### Calculated ionisation energy and band gap of films with (001) faces

Using HSE06@PBE as implemented in GPAW 26.7.0, the ionisation energy and band gap were computed for 10 films with (001) faces. The table summarizes these values. The atomic positions and cell shapes were optimized in advance with another method, PBE.

\begin{tabular}{lrrrr}
\hline
crystal & crystal structure & film & ionisation energy (eV) & band gap (eV) \\
\hline
NaBr(001) & rock salt & 12.1 Å & 7.27 & 5.28 \\
SiO2(001) & P4\_12\_12 & 5.3 Å & 9.34 & 5.24 \\
AlGaO3(001) & C2/m & 5.6 Å & 8.41 & 3.34 \\
Na4SnS4(001) & P-42\_1c & 10.5 Å & 6.64 & 3.03 \\
ZnO(001) & rock salt & 13.0 Å & 6.62 & 2.36 \\
GeO2(001) & rutile & 7.3 Å & 8.48 & 1.99 \\
SnS2(001) & Fd-3m & 10.6 Å & 6.65 & 1.74 \\
NaSb(001) & P2\_1/c & 5.6 Å & 3.94 & 1.67 \\
Si(001) & diamond & 20.5 Å, H-capped & 5.15 & 1.46 \\
Si2Ge(001) & C2/c & 12.9 Å, H-capped & 4.78 & 1.26 \\
\hline
\end{tabular}

As a rule, though not without exceptions, the crystals whose ionisation energy is higher are also those whose band gap is larger. The comparison of GeO2(001) with NaBr(001) runs against this pattern. Although GeO2(001) has a higher ionisation energy (8.48 eV versus 7.27 eV), its band gap of 1.99 eV is smaller than that of NaBr(001) (5.28 eV). The largest band gap in the table belongs to NaBr(001) (5.28 eV), while Si2Ge(001) has the smallest (1.26 eV).